### Calculated values: mean nearest-neighbour distance, effective hole mass, minimum direct gap and formation energy of crystals that contain germanium

Calculations with PBEsol in Quantum ESPRESSO 7.5 supplied the mean nearest-neighbour distance, effective hole mass, minimum direct gap and formation energy of the 6 crystals that contain germanium shown in the table.

| crystal | mean nearest-neighbour distance (Å) | hole mass (mₑ) | minimum direct gap (eV) | formation energy (eV/atom) |
|---|---|---|---|---|
| ZrGeO3 (Pnma) | 2.0852 | 1.7 | 2.173 | -2.4134 |
| SiGeO4 (C2/m) | 1.8070 | 1.3 | 2.956 | -2.2602 |
| SiGe2SnO8 (Cmmm) | 1.8584 | 1.4 | 1.785 | -1.9394 |
| K2Hg3Ge2S8 (C2) | 2.3841 | 0.8 | 1.971 | -0.5671 |
| GeSe2 (P3_121) | 2.3887 | 0.6 | 1.083 | -0.1409 |
| Au2GeS3 (Fdd2) | 2.3078 | 0.8 | 0.753 | -0.0987 |

- As the minimum direct gap increases, the formation energy tends to decrease.
- Take SiGeO4 and ZrGeO3. The minimum direct gap of SiGeO4 is larger, 2.956 eV against 2.173 eV, but its formation energy, -2.2602 eV/atom, is higher than that of ZrGeO3, -2.4134 eV/atom.
- Among the crystals listed, Au2GeS3 has the highest formation energy, at -0.0987 eV/atom, and ZrGeO3 the lowest formation energy, at -2.4134 eV/atom.